Surface energy, mean nearest-neighbour distance and band gap across films with (010) faces that contain nitrogen

We ran LDA in CP2K 2026.2 on 10 films with (010) faces that contain nitrogen. What came out is the surface energy, mean nearest-neighbour distance and band gap you see in the table.

```
crystal       crystal structure    film  surface energy (J/m²)  mean nearest-neighbour distance (Å)  band gap (eV)
ScTiN2(010)                Pmmn   4.4 Å                   1.72                                 2.05            0.0
Ge2SnN4(010)             P2_1/m   6.4 Å                   2.03                                 1.79            0.7
NaNO2(010)                 Imm2   8.1 Å                   0.54                                 1.53            1.7
YSc2N3(010)                Immm   6.9 Å                   1.39                                 2.22            0.0
Ti4CN3(010)                C2/m   7.5 Å                   3.56                                 2.01            0.0
AlGa2N3(010)               Immm   8.3 Å                   1.30                                 2.04            0.8
Sc2InN3(010)               Immm   6.8 Å                   1.27                                 2.20            1.1
Ga3AsN2(010)             Cmc2_1   8.9 Å                   1.19                                 1.97            1.2
AlB2N3(010)                  Cm   7.9 Å                   1.69                                 1.52            2.5
CdSiN2(010)              Pna2_1  13.3 Å                   2.12                                 1.83            1.6
```

Now compare the mean nearest-neighbour distance with the band gap. A larger mean nearest-neighbour distance mostly comes with a smaller band gap. The trend isn't perfect. Compare Sc2InN3(010) with Ti4CN3(010). Mean nearest-neighbour distance: 2.20 Å and 2.01 Å. Band gap: 1.1 eV and 0.0 eV. So Sc2InN3(010) has the larger mean nearest-neighbour distance, but its band gap is larger.